**Computed elastic constant C44, elastic constant C12 and elastic constant C13 of selected crystals of space group R-3m that contain arsenic**

The following table summarises the elastic constant C44, elastic constant C12 and elastic constant C13 of 7 crystals of space group R-3m that contain arsenic, each calculated with PBE as implemented in the unnamed code.

```
crystal,C44 (GPa),C12 (GPa),C13 (GPa)
MgTl2As2,6.4,22,21.1
MgAl2As2,27.4,34,32.8
MgIn2As2,17.8,28,26.4
MgGa2As2,25.5,33,29.6
As,30.7,37,25.8
Al2AsP,54.3,59,63.1
Ga6As,28.0,27,25.5
```

In most cases, a higher elastic constant C13 goes together with a higher elastic constant C12. A comparison of MgGa2As2 with As runs against this tendency: MgGa2As2 has a higher elastic constant C13 (29.6 GPa against 25.8 GPa), and yet its elastic constant C12, 33 GPa, is lower than the 37 GPa of As.